Mean nearest-neighbour distance and band gap of sheets that contain antimony

For 10 sheets that contain antimony, the mean nearest-neighbour distance and band gap were calculated with LDA, using SIESTA 5.4.2, and the results are collected in the following table.

```
crystal                       form  mean nearest-neighbour distance (Å)  band gap (eV)
GaSbTe3               single layer                                 2.88            0.0
GeSb2Se4                  2 layers                                 2.78            0.0
GeSb2Te3Se                2 layers                                 2.91            0.0
Ga2InSb3Te9           single layer                                 2.89            0.0
Sb3AsTe3Se3           single layer                                 2.81            0.5
SnBiSbS4     turned 180°, S over S                                 2.76            0.5
BiSb3Te3Se3           single layer                                 2.87            0.8
Bi2Sb2Te3S3           single layer                                 2.80            0.9
ScSbTe2Se             single layer                                 2.86            1.0
ScSbTe3               single layer                                 2.90            1.1
```

Within this set of crystals, the mean nearest-neighbour distance does not appear to depend on the band gap in any systematic way.